Calculated electron–phonon coupling constant, c-axis phonon-limited resistivity at 300 K and lattice parameter a for crystals of space group P6_3/mmc that contain nitrogen

All values in this table were calculated with PBEsol, using the unnamed code. It covers the electron–phonon coupling constant, c-axis phonon-limited resistivity at 300 K and lattice parameter a of 9 crystals of space group P6_3/mmc that contain nitrogen.

```
crystal  electron–phonon coupling λ  c-axis phonon-limited resistivity at 300 K (μΩ cm)  a (Å)
TiMoN2                         0.69                                              138.85   2.83
Ti2AlN                         0.27                                               22.43   2.96
Ti2GaN                         0.26                                               21.14   2.98
Nb2AlN                         0.31                                               36.51   2.98
V2InN                          0.49                                               59.06   2.99
HfTaN2                         1.27                                               32.54   3.04
Ti2InN                         0.41                                               32.09   3.05
Hf2InN                         0.33                                               25.24   3.21
Zr2InN                         0.33                                               28.77   3.26
```

The lattice parameter a ranged from 2.83 Å for TiMoN2 to 3.26 Å for Zr2InN. No clear relation between the lattice parameter a and the c-axis phonon-limited resistivity at 300 K was found in this table. Of the entries, 4 contain indium. Their mean lattice parameter a was 3.13 Å, against 2.96 Å for the others.